For 10 crystals that contain lanthanum, we calculated the Fermi velocity and density of states near the Fermi level with PBE, using FLEUR. The results are collected in the table that follows. These calculations start from structures that had already been relaxed, using PBEsol rather than the method applied here. The mean atomic mass in the table is not a result of the calculations. It follows directly from the chemical formula.

\begin{tabular}{lrrr}
\hline
crystal & mean Fermi velocity (×10⁵ m/s) & mean atomic mass (u) & DOS within 0.2 eV of the Fermi level (states/eV per atom) \\
\hline
LaNi (Cmcm) & 3.95 & 98.8 & 0.8 \\
LaAu (Cmcm) & 4.38 & 167.9 & 0.7 \\
LaAg (CsCl type) & 4.60 & 123.4 & 1.1 \\
LaSe (rock salt) & 6.78 & 108.9 & 0.6 \\
LaPt (Cmcm) & 5.49 & 167.0 & 0.7 \\
LaCdCuAu (F-43m) & 4.55 & 128.0 & 0.9 \\
LaO (rock salt) & 6.95 & 77.5 & 0.5 \\
LaSm (P4/mmm) & 1.37 & 144.6 & 4.2 \\
LaMnZn2 (P4/mmm) & 3.71 & 81.2 & 0.8 \\
LaZn2 (P6/mmm) & 4.02 & 89.9 & 0.8 \\
\hline
\end{tabular}

No crystal here exceeds LaO in Fermi velocity, which reaches 6.95 ×10⁵ m/s, and none falls below LaSm, at 1.37 ×10⁵ m/s. There is a general tendency in the table for a higher Fermi velocity to go along with a lower density of states near the Fermi level. Compare LaAg and LaNi: the Fermi velocity is higher for LaAg (4.60 ×10⁵ m/s, against 3.95 ×10⁵ m/s), while the density of states near the Fermi level is higher (1.1 states/eV per atom, against 0.8 states/eV per atom).